## Computed degree of spin polarisation near the Fermi level and density of states near the Fermi level for a set of crystals that contain chromium

Calculations with r2SCAN in VASP provided the degree of spin polarisation near the Fermi level and density of states near the Fermi level of 17 crystals that contain chromium, which are presented in the following table. The crystal structures used in these calculations had previously been relaxed with PBE.

| crystal | degree of spin polarisation (%) | DOS within 0.2 eV of the Fermi level (states/eV per atom) |
|---|---|---|
| Rb2CrHgF6 (Fm-3m) | 60.23 | 0.9 |
| Cr2HF (P-4m2) | 65.97 | 0.9 |
| BaSrCrBiSe6 (F-43m) | 25.80 | 0.8 |
| CrSe (zinc blende) | 100.00 | 0.6 |
| TiCrN2 (P3m1) | 3.99 | 0.6 |
| MnCrTe2 (Imm2) | 29.02 | 0.5 |
| NbCrW3N5 (P3m1) | 16.97 | 0.5 |
| Sr2CrO4 (I4/mmm) | 100.00 | 0.4 |
| HfTiCrN3 (P3m1) | 5.07 | 0.3 |
| VCrO4 (Cmmm) | 100.00 | 0.3 |
| Ta3VCrC5 (R3m) | 1.47 | 0.3 |
| Ca2TiCrO6 (P4/mmm) | 100.00 | 0.3 |
| TiCrN2 (P4/mmm) | 17.02 | 0.3 |
| CrWN2 (P3m1) | 48.23 | 0.3 |
| CrBiPO (P4/nmm) | 55.19 | 0.3 |
| LaCrPO (P4/nmm) | 29.16 | 0.3 |
| La2VCrO6 (P4/mmm) | 100.00 | 0.2 |

The mean degree of spin polarisation near the Fermi level is 80.72 % for the 6 entries that contain oxygen and 33.98 % for all other entries. The data do not indicate a systematic dependence of the density of states near the Fermi level on the degree of spin polarisation near the Fermi level.